### Computed density and volume per atom for a set of crystals of space group P-4m2

The following table lists 15 crystals of space group P-4m2 together with their density and volume per atom, values that were obtained from Stillinger-Weber calculations carried out in LAMMPS 22 Jul 2025.

```
crystal,density (g/cm³),volume per atom (Å³)
Zn3CdS4,4.327,21.0
Zn2SeS,4.674,21.5
Zn4Se3S,4.982,22.1
Zn4TeS3,4.556,22.1
ZnHgS2,6.143,22.3
Cd3HgS4,5.551,24.9
ZnCdSe2,5.551,25.1
Hg6SeS5,7.798,25.6
Zn2TeSe,5.461,25.6
ZnCd2HgSe4,6.325,26.5
Hg4TeS3,7.891,27.0
HgZnTe2,6.997,30.9
ZnHg3Te4,7.575,32.3
ZnCd3Te4,5.835,32.5
HgCdTe2,6.971,33.8
```

There is a general tendency for the volume per atom to increase along with the density: a higher density usually goes together with a larger volume per atom. The comparison between Hg6SeS5 and ZnCd3Te4 does not fit this picture. The density of Hg6SeS5 is 7.798 g/cm³, higher than the 5.835 g/cm³ of ZnCd3Te4, but the volume per atom of Hg6SeS5 is smaller, at 25.6 Å³ compared with 32.5 Å³. If the mean atomic mass is expressed in u and the volume per atom in Å³, their ratio multiplied by 1.6605 gives the density of the crystal in g/cm³. Within this set, HgCdTe2 has the largest volume per atom, at 33.8 Å³, whereas Zn3CdS4 has the smallest volume per atom, at 21.0 Å³.